Change in volume per atom, maximum atomic spin moment and density of states near the Fermi level across point defects in crystals that contain cobalt, computed values

Each of the 11 point defects in crystals that contain cobalt in the table was calculated with PBE in VASP, and the columns give the change in volume per atom, maximum atomic spin moment and density of states near the Fermi level that came out.

```
crystal	crystal structure	defect	change in volume (%)	max. spin moment of an atom (μB)	DOS within 0.4 eV of the Fermi level (states/eV per atom)
Mn2Co3Ni3	P-4m2	8.33% Cu	0.76	3.005	1.33
CoIr	P4/nmm	12.5% Mn	-1.06	2.806	1.20
Fe3Co2Ni	P4/mmm	Au-doped, cell of 24 atoms	2.09	2.726	0.88
Co	P6_3/mmc	25% Fe	2.08	2.436	1.12
Co2NiCu3	P-3m1	25% Pd	4.11	1.716	0.83
TaCo2	cubic Laves	Fe-doped, cell of 24 atoms	0.27	1.660	1.42
Co3Ir	P6_3/mmc	Pd-doped, cell of 24 atoms	0.68	1.635	1.23
BaCo2As2	I4/mmm	25% Zn	3.85	0.666	0.78
Al2CoNi	P4/mmm	25% Au	4.52	0.640	0.46
TiNbCo4	F-43m	Zr-doped, cell of 24 atoms	1.10	0.449	1.49
ScCoSn	Fmmm	25% Ni	0.26	0.131	0.96
```

- Among these crystals, CoIr with 12.5% Mn has the smallest change in volume per atom, -1.06 %, while Al2CoNi with 25% Au has the largest change in volume per atom, 4.52 %.
- If you compare two crystals from the table, the one with the larger change in volume per atom usually has the lower density of states near the Fermi level.
- An example that breaks the trend is Zr-doped TiNbCo4, which has a larger change in volume per atom than CoIr with 12.5% Mn (1.10 % and -1.06 %) but a density of states near the Fermi level that is higher (1.49 states/eV per atom and 1.20 states/eV per atom).
- The mean change in volume per atom is 2.87 % among the 4 crystals that contain nickel and 1.03 % among the rest.